**A comparison of formation energy and density across crystals of space group C2**

The table below lists the formation energy and density of 14 crystals of space group C2, as calculated with PBEsol in SIESTA 5.4.2.

| crystal | formation energy (eV/atom) | density (g/cm³) |
|---|---|---|
| ZnGa4CdSe8 | -0.606 | 5.2 |
| W2MoSiGe5 | -0.047 | 10.6 |
| TiTaSi3Ge | -0.555 | 7.4 |
| Si9Pb | 0.283 | 4.5 |
| PtSn3Se2S6 | -0.446 | 5.3 |
| ZnIn4CdSe8 | -0.562 | 5.5 |
| Al3GaIn2As6 | -0.338 | 4.6 |
| VSn3Se2S6 | -0.498 | 4.4 |
| InHgH2O2 | -0.755 | 7.8 |
| TaNbP2 | -1.070 | 9.0 |
| SbAsTe2Se | -0.002 | 6.1 |
| In5Sb2AsN2 | -0.012 | 6.3 |
| Sn3Pb2C5 | 1.095 | 8.0 |
| ZnAl4CdSe8 | -0.791 | 4.4 |

In the series ZnAl4CdSe8 4.4 g/cm³, ZnGa4CdSe8 5.2 g/cm³, ZnIn4CdSe8 5.5 g/cm³, a single element is replaced by the next one down its group, and the density rises at each step. Comparing the density with the formation energy across the table reveals no consistent pattern.